Calculated volume per atom and density of crystals that contain silicon

For 9 crystals that contain silicon, the volume per atom and density were computed with SevenNet-0 in SevenNet 0.13.0, and the results appear in the table. No calculation was needed for the mean atomic mass, which followed from each formula.

| crystal | structure | mean atomic mass (u) | volume per atom (Å³) | density (g/cm³) |
|---|---|---|---|---|
| ZrSi7C8 | P3m1 | 24 | 11.16 | 3.6 |
| TiSi2 | Fddd | 35 | 14.23 | 4.0 |
| Si2GeC | I-42d | 35 | 14.95 | 3.9 |
| Ti2VSi2 | P4/mbm | 41 | 14.56 | 4.6 |
| HfSiO4 | I4_1/amd | 45 | 10.98 | 6.8 |
| SiGe | P-3m1 | 50 | 21.98 | 3.8 |
| CoNiSiGe | P2_1 | 55 | 11.80 | 7.7 |
| CoPdRu2Si2 | P-6m2 | 71 | 13.05 | 9.0 |
| Pt2Ru2Si3Ge | Pm | 94 | 14.83 | 10.5 |

No clear link between the volume per atom and the density emerged from these values. Density was worked out as mean atomic mass divided by volume per atom. The factor 1.6605 turned a result in u per Å³ into g/cm³.

At one end of the range was SiGe, with a volume per atom of 21.98 Å³. At the other was HfSiO4, with 10.98 Å³. Similar volumes per atom did not mean similar densities: Ti2VSi2 and Pt2Ru2Si3Ge had 14.56 Å³ and 14.83 Å³, but 4.6 g/cm³ and 10.5 g/cm³.